The table below gives the Poisson's ratio and estimated Vickers hardness of 10 crystals that contain antimony. All values were obtained from SevenNet-0 calculations carried out in SevenNet 0.13.0.

| crystal | Poisson's ratio | estimated Vickers hardness (GPa) |
|---|---|---|
| Al2In4Sb5P (P3m1) | 0.366 | 1.9 |
| In5Sb3P2 (I-4m2) | 0.359 | 1.9 |
| Ga2InSb3 (Cm) | 0.340 | 2.0 |
| In4SbAsP2 (P-42m) | 0.338 | 2.4 |
| Al4GaB3Sb8 (Cm) | 0.363 | 2.6 |
| Ga2SbP (P-4m2) | 0.338 | 3.0 |
| Al3BSbAs3 (Ima2) | 0.321 | 4.3 |
| Al6SbAs4P (Cm) | 0.308 | 4.5 |
| Al6SbAs2P3 (C2) | 0.312 | 5.1 |
| B6Sb5As (P3m1) | 0.335 | 6.6 |

In general, the estimated Vickers hardness tends to be lower where the Poisson's ratio is higher. Al4GaB3Sb8 and Ga2InSb3 depart from this pattern: with 0.363 against 0.340, Al4GaB3Sb8 has the higher Poisson's ratio, yet its estimated Vickers hardness of 2.6 GPa is higher than the 2.0 GPa found for Ga2InSb3. The highest Poisson's ratio in the table is that of Al2In4Sb5P (0.366), and the lowest is that of Al6SbAs4P (0.308). Separating the table into the 5 crystals that contain arsenic and the others gives mean Poisson's ratios of 0.323 and 0.353 respectively.

It should be borne in mind that some of these crystals are purely hypothetical, and calculations of this type do not reveal which of them can be made.